Collected below are 7 point defects in crystals that contain molybdenum and their maximum atomic spin moment and gap between filled and empty levels, each value the result of an r2SCAN+rVV10 calculation in the unnamed plane-wave code. These values rest on structures that had already been relaxed with a different method, r2SCAN.

| crystal | crystal structure | defect | max. spin moment of an atom (μB) | gap between filled and empty levels (eV) |
|---|---|---|---|---|
| CaMoO4 | I4_1/a | Na-doped, cell of 48 atoms | 0.06 | 0.00 |
| Ba2MnMoO6 | Fm-3m | H interstitial, cell of 31 atoms | 4.06 | 0.00 |
| NiMoO4 | P2/c | F-doped, cell of 24 atoms | 1.62 | 0.00 |
| WMoSe2S2 | – | Bi-doped, sheet, cell of 36 atoms | 0.14 | 0.28 |
| WMoO6 | P4cc | Mo vacancy, cell of 31 atoms | 0.32 | 0.31 |
| Ba3SrMo4O16 | P1 | N-doped, cell of 48 atoms | 0.56 | 1.18 |
| CaMo2PbO8 | I-4 | Mo vacancy (site 2 of 2), cell of 23 atoms | 0.80 | 1.30 |

Knowing the maximum atomic spin moment of a crystal here says little about its gap between filled and empty levels.